Crystals that contain tellurium: longitudinal speed of sound, Young's modulus and volume per atom

This screening covers 6 crystals that contain tellurium. For each crystal, the longitudinal speed of sound, Young's modulus and volume per atom were computed at the N12 level using VASP.

```
crystal,structure,longitudinal speed of sound (km/s),Young's modulus (GPa),volume per atom (Å³)
LiIn3P2Te2,P-4m2,3.6,46.4,28.349
In3AuP2Te2,P-4m2,3.7,60.0,28.743
In3AgP2Te2,P-4m2,3.8,56.7,28.870
AlAuTe2,I-42d,3.5,55.4,29.501
Ag2HgSnTe3S,Cc,3.1,37.6,31.005
MgHgTe2,I-42d,3.0,35.5,34.151
```

The volume per atom generally decreases with increasing longitudinal speed of sound. This holds for most, though not necessarily all, of the crystals. In3AgP2Te2 and LiIn3P2Te2 run against this trend. In3AgP2Te2 has the higher longitudinal speed of sound (3.8 km/s against 3.6 km/s). Yet its volume per atom is larger, at 28.870 Å³ against 28.349 Å³.